Listed below are 7 crystals that contain tungsten with their density of states near the Fermi level, density and volume per atom. These are calculated values, obtained with PBE in Quantum ESPRESSO.

| crystal | DOS within 0.2 eV of the Fermi level (states/eV per atom) | density (g/cm³) | volume per atom (Å³) |
|---|---|---|---|
| V2W3N5 (P-6m2) | 0.38 | 12.4 | 9.7 |
| VWCN (R3m) | 0.45 | 10.9 | 9.9 |
| WO2 (P4_2/mnm) | 0.26 | 10.6 | 11.3 |
| CuW (P4/mmm) | 0.80 | 14.6 | 14.0 |
| NbW4 (I4/mmm) | 0.35 | 16.7 | 16.4 |
| TaW3 (P4_2/mmc) | 0.67 | 18.1 | 16.8 |
| Ta2PtW (P4/mmm) | 0.79 | 18.2 | 16.9 |

In the table, Ta2PtW has the highest density and WO2 the lowest density, with values of 18.2 g/cm³ and 10.6 g/cm³ respectively. There is a general tendency for the volume per atom to be larger where the density is higher. This does not hold for V2W3N5 and WO2. The density of V2W3N5 is higher, at 12.4 g/cm³ against 10.6 g/cm³, but its volume per atom is smaller, at 9.7 Å³ against 11.3 Å³. The relation used throughout is that density equals the mean atomic mass divided by the volume per atom. The factor 1.6605 converts from u per Å³ to g/cm³.